Surface energy and work function for films with (10-10) faces: calculated values

The following table holds calculated values of the surface energy and work function for 12 films with (10-10) faces. The calculations were done with PBEsol in VASP 6.6.1.

| crystal | crystal structure | film | surface energy (J/m²) | work function (eV) |
|---|---|---|---|---|
| BaTaS3(10-10) | P6_3/mmc | 11.7 Å | 0.3 | 3.030 |
| GeSn(10-10) | NiAs type | 13.3 Å | 0.4 | 4.281 |
| In2BiTe3(10-10) | P-3m1 | 3.8 Å | 0.4 | 4.499 |
| BaTl2(10-10) | P6_3/mmc | 4.5 Å | 0.7 | 3.173 |
| Zn(10-10) | hcp | 9.0 Å | 0.8 | 4.399 |
| CuSn(10-10) | NiAs type | 14.2 Å | 1.0 | 4.349 |
| ZnCu5(10-10) | P-3m1 | 4.4 Å | 1.6 | 4.580 |
| Co2NiSi6(10-10) | P-3m1 | 13.0 Å | 2.1 | 4.929 |
| Hf2CN(10-10) | P-3m1 | 5.5 Å | 2.7 | 3.509 |
| FeCo(10-10) | R-3m | 5.0 Å | 2.8 | 4.607 |
| Tc(10-10) | hcp | 14.1 Å | 2.9 | 4.609 |
| TiReSi(10-10) | P-62m | 13.7 Å | 3.0 | 4.586 |

- The work function ranges from 3.030 eV for BaTaS3(10-10) to 4.929 eV for Co2NiSi6(10-10).
- The surface energy and the work function broadly rise together: the crystals with a higher surface energy mostly have a larger work function.
- Against this tendency, Hf2CN(10-10) has a higher surface energy than In2BiTe3(10-10) (2.7 J/m² against 0.4 J/m²) and still a smaller work function (3.509 eV against 4.499 eV).
- TiReSi(10-10) and Co2NiSi6(10-10) also depart from the tendency. Of the two, the higher surface energy belongs to TiReSi(10-10) (3.0 J/m² versus 2.1 J/m²), whereas the work function of TiReSi(10-10), 4.586 eV, is smaller than the 4.929 eV of Co2NiSi6(10-10).